# Bulk modulus, transverse speed of sound and Poisson's ratio of crystals of space group R3m that contain lead

Calculated bulk modulus, transverse speed of sound and Poisson's ratio are given for 15 crystals of space group R3m that contain lead. The calculations were done with PET-OMAD-S in UPET. The mean atomic mass is fixed by the formula. It is not obtained from the calculations.

| crystal | bulk modulus (GPa) | transverse speed of sound (km/s) | Poisson's ratio | mean atomic mass (u) |
|---|---|---|---|---|
| Si7PbC8 | 193.8 | 5.5 | 0.21 | 31.24 |
| Si4GePbN8 | 241.3 | 5.0 | 0.24 | 36.02 |
| MgPbSeS | 58.7 | 2.2 | 0.28 | 85.63 |
| SiGePbC | 78.4 | 2.4 | 0.28 | 79.98 |
| Pb4TeSeS2 | 48.6 | 1.7 | 0.29 | 137.44 |
| MgPb4Te2Se3 | 46.9 | 1.7 | 0.29 | 134.52 |
| MgPb4TeSe4 | 47.1 | 1.7 | 0.29 | 129.66 |
| SiSn2Pb | 41.8 | 1.7 | 0.31 | 118.18 |
| Cd2SnPb2S5 | 62.5 | 1.9 | 0.32 | 91.82 |
| CdPbSeS | 62.6 | 1.8 | 0.32 | 107.66 |
| Ge4SnPb4C | 46.5 | 1.6 | 0.33 | 125.00 |
| SiSn2Pb5 | 33.2 | 1.3 | 0.34 | 162.69 |
| Li4Ag2PbBi | 43.5 | 1.4 | 0.34 | 82.46 |
| GePb5C4 | 72.1 | 1.6 | 0.35 | 115.67 |
| Ge2SnPb2 | 39.0 | 1.3 | 0.36 | 135.67 |

The Poisson's ratio ranges from 0.21 for Si7PbC8 to 0.36 for Ge2SnPb2. A tendency is seen between Poisson's ratio and transverse speed of sound. Where the Poisson's ratio is higher, the transverse speed of sound is mostly lower. Cd2SnPb2S5 is an exception. Its Poisson's ratio is higher than that of Pb4TeSeS2 (0.32 against 0.29). Yet its transverse speed of sound, 1.9 km/s, is higher than that of Pb4TeSeS2, 1.7 km/s. A mean Poisson's ratio of 0.33 is obtained for the 5 crystals that contain tin. The remaining crystals give 0.29.